# Calculated Debye temperature, shear modulus, density and Poisson's ratio of crystals of four elements

The Debye temperature, shear modulus, density and Poisson's ratio of 20 crystals of four elements are given in the table below. None of these values is measured: each was calculated with PBEsol in the unnamed plane-wave code.

```json
[
  {"crystal": "HfTaWC3 (Imm2)", "elastic Debye temperature (K)": 570.8, "shear modulus (GPa)": 215.9, "density (g/cm³)": 14.545, "Poisson's ratio": 0.2295},
  {"crystal": "HfTaVC3 (Imm2)", "elastic Debye temperature (K)": 635.7, "shear modulus (GPa)": 209.2, "density (g/cm³)": 11.572, "Poisson's ratio": 0.2140},
  {"crystal": "HfTiWC3 (P3m1)", "elastic Debye temperature (K)": 638.4, "shear modulus (GPa)": 210.6, "density (g/cm³)": 11.524, "Poisson's ratio": 0.2146},
  {"crystal": "ZrPtRuSi2 (I-4m2)", "elastic Debye temperature (K)": 431.5, "shear modulus (GPa)": 99.9, "density (g/cm³)": 9.590, "Poisson's ratio": 0.2935},
  {"crystal": "TaVCN (P-6m2)", "elastic Debye temperature (K)": 494.5, "shear modulus (GPa)": 104.3, "density (g/cm³)": 9.401, "Poisson's ratio": 0.3319},
  {"crystal": "ZrNb2CN2 (I4/mmm)", "elastic Debye temperature (K)": 673.9, "shear modulus (GPa)": 162.6, "density (g/cm³)": 7.857, "Poisson's ratio": 0.2666},
  {"crystal": "CdHg2Se2S (Cmc2_1)", "elastic Debye temperature (K)": 160.0, "shear modulus (GPa)": 14.7, "density (g/cm³)": 7.107, "Poisson's ratio": 0.3758},
  {"crystal": "Zn2AlAgO4 (I-42m)", "elastic Debye temperature (K)": 329.3, "shear modulus (GPa)": 28.4, "density (g/cm³)": 5.670, "Poisson's ratio": 0.4038},
  {"crystal": "GaCuTeS (Cc)", "elastic Debye temperature (K)": 283.8, "shear modulus (GPa)": 31.5, "density (g/cm³)": 5.491, "Poisson's ratio": 0.3027},
  {"crystal": "AlGa2In3Sb6 (C222)", "elastic Debye temperature (K)": 220.7, "shear modulus (GPa)": 24.1, "density (g/cm³)": 5.433, "Poisson's ratio": 0.2787},
  {"crystal": "MgCr4CdSe8 (F-43m)", "elastic Debye temperature (K)": 259.4, "shear modulus (GPa)": 25.0, "density (g/cm³)": 5.381, "Poisson's ratio": 0.3486},
  {"crystal": "AlGaInSb3 (P3m1)", "elastic Debye temperature (K)": 234.6, "shear modulus (GPa)": 25.5, "density (g/cm³)": 5.194, "Poisson's ratio": 0.2760},
  {"crystal": "MgZn2Te2Se (Cm)", "elastic Debye temperature (K)": 215.7, "shear modulus (GPa)": 18.8, "density (g/cm³)": 4.920, "Poisson's ratio": 0.3252},
  {"crystal": "ScAl2InN4 (P3m1)", "elastic Debye temperature (K)": 541.0, "shear modulus (GPa)": 63.2, "density (g/cm³)": 4.446, "Poisson's ratio": 0.3297},
  {"crystal": "Mg2Zn2TeSe3 (R3m)", "elastic Debye temperature (K)": 233.9, "shear modulus (GPa)": 18.8, "density (g/cm³)": 4.388, "Poisson's ratio": 0.3339},
  {"crystal": "Si4GeSnN8 (Pm)", "elastic Debye temperature (K)": 647.0, "shear modulus (GPa)": 81.8, "density (g/cm³)": 4.217, "Poisson's ratio": 0.3189},
  {"crystal": "AlB3As2P2 (Fmm2)", "elastic Debye temperature (K)": 666.5, "shear modulus (GPa)": 94.8, "density (g/cm³)": 3.864, "Poisson's ratio": 0.2004},
  {"crystal": "SiGe2SnO8 (C2)", "elastic Debye temperature (K)": 294.6, "shear modulus (GPa)": 19.4, "density (g/cm³)": 3.796, "Poisson's ratio": 0.0284},
  {"crystal": "KNa2AsO4 (I-42m)", "elastic Debye temperature (K)": 346.4, "shear modulus (GPa)": 20.5, "density (g/cm³)": 3.102, "Poisson's ratio": 0.2949},
  {"crystal": "LaSc2S4Cl (P4/mmm)", "elastic Debye temperature (K)": 259.6, "shear modulus (GPa)": 16.1, "density (g/cm³)": 2.934, "Poisson's ratio": 0.3760}
]
```

The density ranges from 2.934 g/cm³ for LaSc2S4Cl up to 14.545 g/cm³ for HfTaWC3. The data suggest that the density tends to increase with the shear modulus, even if not every crystal follows this. AlB3As2P2 and CdHg2Se2S are a case where the tendency fails, since AlB3As2P2 has the higher shear modulus (94.8 GPa compared with 14.7 GPa) but a density that is lower (3.864 g/cm³ compared with 7.107 g/cm³). The 3 crystals that contain hafnium have a mean density of 12.547 g/cm³, whereas the others have a mean of 5.458 g/cm³.